Computed values of electron affinity, ionisation energy and minimum direct gap, films that contain indium

Listed below are the electron affinity, ionisation energy and minimum direct gap of 14 films that contain indium, as calculated with PBEsol in GPAW 26.7.0. The atomic positions and cell shapes were relaxed with r2SCAN first.

```
crystal,crystal structure,film,electron affinity (eV),ionisation energy (eV),minimum direct gap (eV)
ZnIn2Se4(101),I-42m,15.3 Å,4.7,5.64,0.897
InTlS2(100),I4/mcm,7.7 Å,4.7,5.97,1.317
AlInAsP(100),Pmn2_1,6.1 Å,4.7,5.34,0.728
InSb(110),zinc blende,6.9 Å,4.3,4.54,0.851
GaIn2SbAs2(010),Imm2,12.9 Å,4.0,4.51,0.563
LiInO2(110),I4_1/amd,9.2 Å,3.9,5.47,1.607
GaInAs2(11-20),P3m1,8.3 Å,3.8,5.09,1.281
GaInSbP(11-20),P3m1,8.4 Å,3.8,4.78,1.050
NaInSe2(11-20),R-3m,7.9 Å,3.7,5.43,1.768
Ga3In2As5(010),Cm,4.1 Å,3.5,5.12,1.760
InCl(001),Cmcm,20.3 Å,3.4,4.90,1.537
Al2InBi2As(010),Cm,4.5 Å,3.4,4.69,1.336
In2AsN(100),Pmn2_1,3.9 Å,3.3,5.02,1.801
GaInTeS2(010),Imm2,7.5 Å,3.1,4.99,1.904
```

GaInTeS2(010) has the largest minimum direct gap of all entries (1.904 eV), while GaIn2SbAs2(010) has the smallest (0.563 eV). On the whole, a larger minimum direct gap tends to come with a smaller electron affinity. ZnIn2Se4(101) and GaIn2SbAs2(010) go against this tendency. With a minimum direct gap of 0.897 eV, ZnIn2Se4(101) is above GaIn2SbAs2(010) (0.563 eV), while the electron affinity of ZnIn2Se4(101), 4.7 eV, is larger than that of GaIn2SbAs2(010), 4.0 eV. Among the entries, 3 crystals contain antimony. Their minimum direct gap averages 0.821 eV, and that of the other crystals 1.449 eV. The minimum direct gap is almost equal for InTlS2(100) (1.317 eV) and Al2InBi2As(010) (1.336 eV). Their electron affinity differs clearly, with 4.7 eV against 3.4 eV.